## Computed effective electron mass and mean nearest-neighbour distance for crystals of three elements

The table we put together listed the effective electron mass and mean nearest-neighbour distance of 14 crystals of three elements, all calculated with r2SCAN+D3(BJ)-ATM in the unnamed plane-wave code.

```
crystal   structure  electron mass (mₑ)  mean nearest-neighbour distance (Å)
Ba3Zr2S7     I4/mmm                 0.3                               2.6897
AlIn3P4       P-43m                 0.1                               2.4436
Zr2SO3       Pmn2_1                 0.5                               2.2411
ZnSn3O4         P-1                 0.5                               2.0867
Ag8SO3        F-43m                 0.4                               2.0850
InHO           Fddd                 0.5                               2.0221
LiAuO        I4/mmm                 0.4                               1.9878
MgZnO2          R3m                 0.3                               1.9618
NbGaO4         P2/c                 1.1                               1.9142
GaInF6          R-3                 0.5                               1.9114
LiAg3O2        R-3m                 2.5                               1.9110
KClO3           R3m                 1.1                               1.7684
AsPO4          Cmcm                 0.6                               1.6227
AlB3N4         Imm2                 0.7                               1.4940
```

- On the whole, mean nearest-neighbour distance and effective electron mass pulled in opposite directions here. Where the mean nearest-neighbour distance was larger, the effective electron mass was mostly smaller.
- Zr2SO3 and MgZnO2 were among the cases that broke the trend. With 2.2411 Å, Zr2SO3 had a mean nearest-neighbour distance that was larger than the 1.9618 Å of MgZnO2, and still its effective electron mass of 0.5 mₑ was larger than the 0.3 mₑ of MgZnO2.
- For mean nearest-neighbour distance, the range ran from 1.4940 Å for AlB3N4 up to 2.6897 Å for Ba3Zr2S7.